**Point defects in crystals that contain silicon: calculated change in volume per atom and distance to the site's neighbours**

The following table reports calculated change in volume per atom and distance to the site's neighbours for 9 point defects in crystals that contain silicon, obtained with MACE-MPA-0 in MACE 0.3.16.

| crystal | crystal structure | defect | change in volume (%) | mean distance to neighbours (Å) |
|---|---|---|---|---|
| Si5Ge3Sn6 | Cm | 8.33% Sb | 0.1 | 2.7835 |
| SiGe3 | P3m1 | Sb-doped, cell of 48 atoms | 0.9 | 2.6267 |
| CoNi3Si4 | R3 | Ge-doped, cell of 32 atoms | 1.0 | 2.5967 |
| HfPtSi | half-Heusler | 25% Co | -4.1 | 2.5217 |
| CoSi2 | fluorite | 25% Pd | 4.9 | 2.4866 |
| Ni2SiO4 | spinel | Pt-doped, cell of 28 atoms | 3.1 | 2.2003 |
| SiGeO4 | C2 | Bi-doped, cell of 36 atoms | 4.2 | 2.1655 |
| TaSiC2 | P3m1 | N-doped, cell of 32 atoms | -0.7 | 2.0202 |
| ZrSiC2 | P3m1 | 16.7% V | -3.1 | 1.9837 |

No systematic correlation between the distance to the site's neighbours and the change in volume per atom is apparent in these data. The distance to the site's neighbours ranges from 1.9837 Å for ZrSiC2 with 16.7% V to 2.7835 Å for Si5Ge3Sn6 with 8.33% Sb.